Here we collect calculated Fermi velocities for 20 crystals that contain silver. The calculations used LAK and were run in VASP 6.6.1. Before these calculations, the structures were relaxed with a different method, PBE. No calculation was needed for the mean atomic mass, since it follows from the formula.

| crystal | mean atomic mass (u) | mean Fermi velocity (×10⁵ m/s) |
|---|---|---|
| TiAlCoAg (P4mm) | 60.4 | 3.5 |
| AgIrW2 (Pmm2) | 166.9 | 4.1 |
| Ag2AuRu (Pmm2) | 128.4 | 4.1 |
| CoAgW2 (Pmmm) | 133.6 | 4.2 |
| VAg3 (Cu3Au type) | 93.6 | 4.4 |
| MnCdNiAg (P4mm) | 83.5 | 4.8 |
| CoAg (P-3m1) | 83.4 | 5.0 |
| Co2CuAg (P3m1) | 72.3 | 5.1 |
| NiAg3 (Cu3Au type) | 95.6 | 5.3 |
| MnInNiAg (P4mm) | 84.1 | 5.4 |
| AgAuPd2 (C2/m) | 129.4 | 5.5 |
| AgHgPd2 (C2/m) | 130.3 | 5.9 |
| Ag2Bi (P6/mmm) | 141.6 | 8.7 |
| AgBi2 (P6/mmm) | 175.3 | 9.3 |
| Al2CuAg (Cm) | 56.3 | 9.7 |
| GaCuAg (R3m) | 80.4 | 10.6 |
| InCuAg (R3m) | 95.4 | 11.2 |
| In2Ag (P6/mmm) | 112.5 | 11.5 |
| AgAu (WC type) | 152.4 | 13.6 |
| AgAu (R-3m) | 152.4 | 14.2 |

- Of all the crystals listed, AgAu (R-3m) has the highest Fermi velocity, at 14.2 ×10⁵ m/s. The lowest value belongs to TiAlCoAg, at 3.5 ×10⁵ m/s.
- Sorting the table by Fermi velocity does not bring the mean atomic mass into any recognizable order.
- Of the crystals in the table, 4 contain cobalt. Their mean Fermi velocity is 4.5 ×10⁵ m/s, while the others average 8.0 ×10⁵ m/s.

Keep in mind that these calculations say nothing about whether each crystal can be made. Some of them are known only from calculations.